## Table of band gap, ionisation energy and electron affinity for films that contain nitrogen

Calculations with PBEsol+D3 in SIESTA gave the band gap, ionisation energy and electron affinity of 6 films that contain nitrogen. The table shows the results. The geometries come from an earlier relaxation with PBE.

```
crystal         crystal structure    film  band gap (eV)  ionisation energy (eV)  electron affinity (eV)
Sn3N4(0001)                P6_3/m   6.9 Å           0.19                     5.7                    5.50
InN(11-20)               wurtzite  10.7 Å           0.39                     5.3                    4.91
InAlN2(11-20)                 R3m  10.0 Å           0.88                     5.2                    4.28
AlGa5N6(10-10)               P31m  14.4 Å           1.99                     5.9                    3.89
Si3N4(0001)                P6_3/m   5.9 Å           2.14                     6.1                    3.96
AlN(110)              zinc blende   7.8 Å           2.28                     5.5                    3.24
```

Crystals with a larger electron affinity mostly have a smaller band gap. Si3N4(0001) and AlGa5N6(10-10) break the pattern. The electron affinity is 3.96 eV for Si3N4(0001) and 3.89 eV for AlGa5N6(10-10). The band gap is 2.14 eV for Si3N4(0001) and 1.99 eV for AlGa5N6(10-10), so that of Si3N4(0001) is larger. The electron affinity is largest for Sn3N4(0001), at 5.50 eV. It is smallest for AlN(110), at 3.24 eV. A mean electron affinity of 3.80 eV holds for the 3 crystals that contain aluminium. The other crystals have a mean electron affinity of 4.79 eV.